Calculations with PBEsol in GPAW 26.7.0 provided the elastic constant C33, elastic constant C11, elastic constant C13 and Fermi velocity of the 7 crystals of space group P4/mmm collected in the following table.

```
crystal,C33 (GPa),C11 (GPa),C13 (GPa),mean Fermi velocity (×10⁵ m/s)
TaNbRu2,351.07,418,199.2,3.95
Fe2CoRh,279.88,300,194.8,2.94
InCuPt2,255.38,263,167.3,6.14
CoNiSn2,183.59,178,115.6,3.68
ZrNbCN,708.97,496,102.8,7.91
ZrZn2In,164.81,185,69.7,6.14
NaPb,41.76,58,16.5,10.67
```

In general, the elastic constant C13 tends to be lower where the Fermi velocity is higher. One deviation concerns TaNbRu2 and Fe2CoRh. The Fermi velocity is higher for TaNbRu2, at 3.95 ×10⁵ m/s against 2.94 ×10⁵ m/s, but the elastic constant C13 of TaNbRu2, 199.2 GPa, is higher than that of Fe2CoRh, 194.8 GPa.